### Summary of defect formation energy and outward shift of the neighbours for point defects in crystals that contain carbon

Calculations with PET-OMat-S, carried out in UPET, provide the defect formation energy and outward shift of the neighbours of the 14 point defects in crystals that contain carbon listed below.

```
crystal,crystal structure,defect,defect formation energy (eV),mean outward shift of neighbours (Å)
Ge7C,P-43m,"Ge vacancy (next to 4 Ge), cell of 31 atoms",1.449,-0.409
Mg2Co3Ni3C2,P-4m2,"Co-on-Mg antisite (next to 4 Co and 8 Ni), cell of 40 atoms",1.849,-0.077
ZrTa2C3,P-3m1,"Ta-on-Zr antisite, cell of 24 atoms",0.810,-0.048
NbAlWC,P6_3mc,"W vacancy, cell of 31 atoms",1.658,-0.045
Ti4C3,C2/m,"C vacancy (5-fold site), +3% biaxial strain in the (10-10) plane, cell of 27 atoms",0.874,0.018
Ta3NbC4,Cmmm,"Nb-on-Ta antisite (site 1 of 2), cell of 32 atoms",0.196,0.024
V3CN2,P-3m1,"V vacancy (next to 6 N), cell of 23 atoms",1.518,0.033
ZrHfCN,P4/mmm,"Zr vacancy, cell of 31 atoms",5.595,0.064
Si2PbC3,P3m1,"C vacancy (site 4 of 6), cell of 35 atoms",3.247,0.065
Zr3CN2,P-3m1,"Zr vacancy (next to 3 C and 3 N), cell of 23 atoms",5.059,0.095
SnC,R3m,"Sn vacancy (site 4 of 4), cell of 31 atoms",5.844,0.111
ThAl4C4,I4/m,"Th-on-Al antisite, cell of 27 atoms",1.904,0.210
Si4GeSn2C5,Pm,"Si vacancy (site 2 of 4), cell of 23 atoms",2.538,0.268
Si6GeC5,R3,"Si vacancy (site 1 of 4), cell of 23 atoms",4.447,0.630
```

In general, crystals with a larger outward shift of the neighbours also have a higher defect formation energy, although the relation is not strict. This does not hold for the Nb-on-Ta antisite in Ta3NbC4 and the Co-on-Mg antisite in Mg2Co3Ni3C2. The outward shift of the neighbours is 0.024 Å for the Nb-on-Ta antisite in Ta3NbC4 and -0.077 Å for the Co-on-Mg antisite in Mg2Co3Ni3C2, whereas the defect formation energy is 0.196 eV for the Nb-on-Ta antisite in Ta3NbC4 and 1.849 eV for the Co-on-Mg antisite in Mg2Co3Ni3C2, so that the defect formation energy of the Nb-on-Ta antisite in Ta3NbC4 is lower. At 0.630 Å, the outward shift of the neighbours of the Si vacancy in Si6GeC5 is the largest in this set. That of the Ge vacancy in Ge7C, at -0.409 Å, is the smallest. All defects considered are neutral. Their energies are given for atoms exchanged with the pure elements.